For 10 crystals of two elements, the densities of states near the Fermi level were calculated in VASP 6.6.1 at the HSE12s level and are listed in the table. Structures come from an earlier relaxation with r2SCAN. The mean atomic mass is not a calculated result. It follows from the formula.

```
crystal           DOS within 0.2 eV of the Fermi level (states/eV per atom)  mean atomic mass (u)
ZrTe (Pnma)                                                            0.31                109.41
VMo (CsCl type)                                                        0.52                 73.45
MnB2 (P6/mmm)                                                          0.27                 25.52
Zn2Al3 (P-3m1)                                                         0.32                 42.34
Ag3Sn (Pmmn)                                                           0.21                110.58
InSb (C2/m)                                                            0.47                118.29
Ag3Sn (P6_3/mmc)                                                       0.18                110.58
Al3Pd2 (P-3m1)                                                         0.21                 58.76
ZrO (P-62m)                                                            0.02                 53.61
TiSi2 (Fddd)                                                           0.28                 34.68
```

Across the table the density of states near the Fermi level ranges from 0.02 states/eV per atom for ZrO to 0.52 states/eV per atom for VMo. In this set, the mean atomic mass does not follow the density of states near the Fermi level in any clear way.